### Calculated mean nearest-neighbour distance, surface energy and density of states near the Fermi level of films with (001) faces

Here we look at 8 films with (001) faces. For each one, the mean nearest-neighbour distance, surface energy and density of states near the Fermi level were calculated with PBEsol, using VASP 6.6.1.

```json
[
  {"crystal": "BeAu(001)", "crystal structure": "P2_13", "film": "11.6 Å", "mean nearest-neighbour distance (Å)": 2.3964, "surface energy (J/m²)": 1.3, "DOS within 0.2 eV of the Fermi level (states/eV per atom)": 0.2},
  {"crystal": "HfGa2(001)", "crystal structure": "I4_1/amd", "film": "18.9 Å", "mean nearest-neighbour distance (Å)": 2.7610, "surface energy (J/m²)": 1.5, "DOS within 0.2 eV of the Fermi level (states/eV per atom)": 0.3},
  {"crystal": "ZrHf2C3(001)", "crystal structure": "Immm", "film": "9.8 Å", "mean nearest-neighbour distance (Å)": 2.2191, "surface energy (J/m²)": 3.9, "DOS within 0.2 eV of the Fermi level (states/eV per atom)": 0.3},
  {"crystal": "Co2MoB4(001)", "crystal structure": "Immm", "film": "12.4 Å", "mean nearest-neighbour distance (Å)": 1.9228, "surface energy (J/m²)": 2.6, "DOS within 0.2 eV of the Fermi level (states/eV per atom)": 0.4},
  {"crystal": "TiAl2(001)", "crystal structure": "I4_1/amd", "film": "12.1 Å", "mean nearest-neighbour distance (Å)": 2.7121, "surface energy (J/m²)": 1.8, "DOS within 0.2 eV of the Fermi level (states/eV per atom)": 0.5},
  {"crystal": "TiIrSi2(001)", "crystal structure": "P2_1/m", "film": "18.1 Å", "mean nearest-neighbour distance (Å)": 2.4136, "surface energy (J/m²)": 2.1, "DOS within 0.2 eV of the Fermi level (states/eV per atom)": 0.6},
  {"crystal": "MnAl2FeSn2(001)", "crystal structure": "P-4m2", "film": "17.9 Å", "mean nearest-neighbour distance (Å)": 2.5553, "surface energy (J/m²)": 1.0, "DOS within 0.2 eV of the Fermi level (states/eV per atom)": 0.7},
  {"crystal": "Co3Se4(001)", "crystal structure": "C2/m", "film": "5.3 Å", "mean nearest-neighbour distance (Å)": 2.1833, "surface energy (J/m²)": 1.0, "DOS within 0.2 eV of the Fermi level (states/eV per atom)": 0.9}
]
```

The largest mean nearest-neighbour distance in this table is that of HfGa2(001), 2.7610 Å, while the smallest is that of Co2MoB4(001), 1.9228 Å. There is no clear link between the mean nearest-neighbour distance and the surface energy among these crystals.